Band gap and minimum optical phonon frequency for a set of crystals that contain nitrogen

Listed: band gap and minimum optical phonon frequency of 9 crystals that contain nitrogen, computed with optB86b-vdW in VASP. The mean atomic mass is given by the chemical formula alone and was not calculated.

\begin{tabular}{lrrr}
\hline
crystal & band gap (eV) & min. optical phonon at Γ (cm⁻¹) & mean atomic mass (u) \\
\hline
TaN (NiAs type) & 0.00 & 118.3 & 97 \\
ZrHfN2 (P-6m2) & 0.00 & 155.3 & 74 \\
TaVN2 (P-6m2) & 0.00 & 176.2 & 65 \\
NbN (NiAs type) & 0.00 & 177.4 & 53 \\
Sc2InN3 (P-3m1) & 1.03 & 120.5 & 41 \\
Al2GaInN4 (P-42m) & 1.88 & 152.3 & 37 \\
Sc2AlN3 (P-3m1) & 0.38 & 184.8 & 26 \\
Al4PN3 (P-43m) & 0.00 & 240.4 & 23 \\
BN (R3m) & 4.06 & 736.6 & 12 \\
\hline
\end{tabular}

Of all entries, BN has the highest minimum optical phonon frequency (736.6 cm⁻¹) and TaN the lowest (118.3 cm⁻¹). A tendency is seen: as the minimum optical phonon frequency rises, the mean atomic mass mostly falls. Compare ZrHfN2 (minimum optical phonon frequency 155.3 cm⁻¹, mean atomic mass 74 u) with Sc2InN3 (minimum optical phonon frequency 120.5 cm⁻¹, mean atomic mass 41 u). ZrHfN2 has the higher minimum optical phonon frequency, yet the higher mean atomic mass. With almost equal minimum optical phonon frequency, 155.3 cm⁻¹ for ZrHfN2 and 152.3 cm⁻¹ for Al2GaInN4, the two still differ clearly in mean atomic mass (74 u and 37 u).